# Results for crystals of three elements: net spin moment per atom, formation energy and effective hole mass

Below are the net spin moment per atom, formation energy and effective hole mass of 6 crystals of three elements. They were calculated with Quantum ESPRESSO, using PBEsol.

```
crystal  structure  net moment per atom (μB)  formation energy (eV/atom)  hole mass (mₑ)
MnCdS2         R3m                       1.2                     -0.5224            0.22
MnZnTe2         Cm                       0.0                     -0.1640            0.38
MgMnS2         R3m                       1.2                     -0.9228            0.47
TiMn3O6         R3                       0.3                     -2.0958            1.10
LaFeO3        P3m1                       1.0                     -2.1263            2.07
ZnCr2O4   I4_1/amd                       0.0                     -1.9101            2.33
```

ZnCr2O4 had the largest effective hole mass in the table (2.33 mₑ), and MnCdS2 had the smallest effective hole mass (0.22 mₑ). Crystals with a larger effective hole mass mostly had a lower formation energy. MnZnTe2 and MnCdS2 did not follow this tendency. MnZnTe2 had the larger effective hole mass of the two (0.38 mₑ against 0.22 mₑ), but its formation energy of -0.1640 eV/atom was higher than the -0.5224 eV/atom of MnCdS2. The 3 crystals that contain oxygen had a mean effective hole mass of 1.83 mₑ, the others one of 0.36 mₑ.